Crystals that contain titanium: density and mean nearest-neighbour distance

For 7 crystals that contain titanium, the density and mean nearest-neighbour distance were calculated with rigid-ion Morse in LAMMPS 22 Jul 2025 and are given in the table. Unlike the other values, the mean atomic mass is obtained from the formula alone.

| crystal | structure | density (g/cm³) | mean atomic mass (u) | mean nearest-neighbour distance (Å) |
|---|---|---|---|---|
| Ca2ZrTiO6 | P4/mcc | 4.245 | 31.52 | 2.074 |
| Ti2Sn3O10 | Cmm2 | 5.967 | 40.79 | 1.987 |
| ZrTiO4 | I4_1md | 4.803 | 33.85 | 1.981 |
| Mg2TiGeO6 | R3 | 4.298 | 26.51 | 1.904 |
| TiGe3O8 | C2/m | 5.641 | 32.81 | 1.900 |
| TiMnNiO4 | Imma | 4.800 | 32.21 | 1.896 |
| TiSiO4 | P-6m2 | 1.936 | 23.32 | 1.652 |

Where the mean atomic mass is higher, the density is usually higher too. This does not hold for Ca2ZrTiO6 and Mg2TiGeO6. The mean atomic mass of Ca2ZrTiO6 is higher, 31.52 u against 26.51 u, while its density is lower, 4.245 g/cm³ against 4.298 g/cm³.

The relation used is density = mean atomic mass / volume per atom. If the mass is expressed in u and the volume in Å³, a factor of 1.6605 converts the result to g/cm³. Among the crystals listed, the density is highest for Ti2Sn3O10 at 5.967 g/cm³ and lowest for TiSiO4 at 1.936 g/cm³.

Some of these crystals are hypothetical, and calculations of this kind do not show whether all of them can be made.